Here we collect 11 crystals that contain indium together with their Poisson's ratio and formation energy. Every value was calculated with PET-MAD-S 1.6, using UPET.

```
crystal      structure  Poisson's ratio  formation energy (eV/atom)
YScInN3           I4mm             0.24                     -1.3520
ScAl2InN4          I-4             0.30                     -1.2715
ScAl2InN4         P3m1             0.31                     -1.2239
Al2Ga3InN6          Cm             0.27                     -0.8649
Ti3In3Ir2        P-62m             0.30                     -0.6034
LiIn2Pd        Heusler             0.32                     -0.5215
Al2Ga2InAs5        R3m             0.26                     -0.4826
In5As3P2           R3m             0.31                     -0.3729
In2TeSe         P4/mmm             0.31                     -0.1590
In3Ag7Au2         Amm2             0.38                      0.0034
In5Ag4Sn3           Cm             0.37                      0.0113
```

The Poisson's ratio ranges from 0.24 for YScInN3 up to 0.38 for In3Ag7Au2. On the whole, the formation energy is higher where the Poisson's ratio is higher, although this is a tendency and not a strict rule.

ScAl2InN4 (P3m1) and Al2Ga2InAs5 go against this. Although ScAl2InN4 (P3m1) has the higher Poisson's ratio of the two (0.31 and 0.26), its formation energy of -1.2239 eV/atom is lower than the -0.4826 eV/atom of Al2Ga2InAs5. The same kind of exception appears with LiIn2Pd and In5As3P2. Here LiIn2Pd is the one with the higher Poisson's ratio, 0.32 as opposed to 0.31, yet the formation energy of LiIn2Pd, -0.5215 eV/atom, is lower than the -0.3729 eV/atom found for In5As3P2. Splitting the table in two, we find a mean Poisson's ratio of 0.28 for the 4 crystals that contain nitrogen and of 0.32 for the rest.